## Crystals of the Cu3Au type that contain iridium: lattice parameter a, Poisson's ratio and Young's modulus

For this part of the report we calculated the lattice parameter a, Poisson's ratio and Young's modulus of 12 crystals of the Cu3Au type that contain iridium using PET-OMAD-S in UPET 0.3.1, and the results are collected in the table.

| crystal | a (Å) | Poisson's ratio | Young's modulus (GPa) |
|---|---|---|---|
| Cu3Ir | 3.642 | 0.351 | 175 |
| CuIr3 | 3.786 | 0.325 | 312 |
| Pd3Ir | 3.854 | 0.317 | 249 |
| PdIr3 | 3.837 | 0.286 | 423 |
| PtIr3 | 3.849 | 0.247 | 495 |
| TiIr3 | 3.831 | 0.244 | 454 |
| NbIr3 | 3.884 | 0.240 | 474 |
| TaIr3 | 3.882 | 0.238 | 508 |
| RhIr3 | 3.817 | 0.233 | 588 |
| VIr3 | 3.794 | 0.230 | 524 |
| Rh3Ir | 3.791 | 0.230 | 482 |
| Ir3Ru | 3.813 | 0.214 | 639 |

When we compare the Young's modulus with the Poisson's ratio, we see that a higher Young's modulus usually comes with a lower Poisson's ratio. This does not hold for PtIr3 and NbIr3, though: the Young's modulus of PtIr3 is higher (495 GPa compared with 474 GPa), yet its Poisson's ratio is higher than that of NbIr3 (0.247 compared with 0.240).